Values of band gaps across crystals of space group R-3c

The table lists the band gaps of 8 crystals of space group R-3c, calculated with HSEsol in VASP 6.6.1. The crystal structures were relaxed beforehand with PBEsol. Unlike the other columns, the mean atomic mass comes directly from the formula, not from the calculations.

| crystal | band gap (eV) | mean atomic mass (u) |
|---|---|---|
| ScF3 | 8.80 | 25.49 |
| Bi2O3 | 3.05 | 93.19 |
| Al2S3 | 3.34 | 30.03 |
| Sc2O3 | 6.00 | 27.58 |
| Ga2S3 | 1.59 | 47.13 |
| Al2O3 | 7.92 | 20.39 |
| GaBO3 | 6.14 | 25.71 |
| ScBO3 | 6.33 | 20.75 |

Crystals with a larger band gap tend to have a lower mean atomic mass. The trend does not hold for ScF3 and Al2O3. Although the band gap of ScF3 is larger (8.80 eV versus 7.92 eV), its mean atomic mass, 25.49 u, is higher than that of Al2O3, 20.39 u. Averaged over the 3 crystals that contain scandium, the band gap is 7.04 eV. The remaining crystals average 4.41 eV.